Computed band gap and density of crystals of three elements

Below are band gap and density of 6 crystals of three elements, calculated with r2SCAN50 using VASP.

| crystal | structure | band gap (eV) | density (g/cm³) |
|---|---|---|---|
| Hg3PbTe4 | P-43m | 2.1 | 7.362 |
| ZnHg3Te4 | P-43m | 2.6 | 7.526 |
| MgHg3Te4 | P-43m | 2.8 | 6.997 |
| KTaO3 | cubic perovskite | 6.8 | 7.228 |
| GaBN2 | P-4m2 | 7.4 | 5.526 |
| LiTaO3 | R3c | 8.8 | 7.694 |

The band gap and the density of these crystals vary independently, as far as the table shows. The highest density in the table belongs to LiTaO3, at 7.694 g/cm³, and the lowest to GaBN2, at 5.526 g/cm³.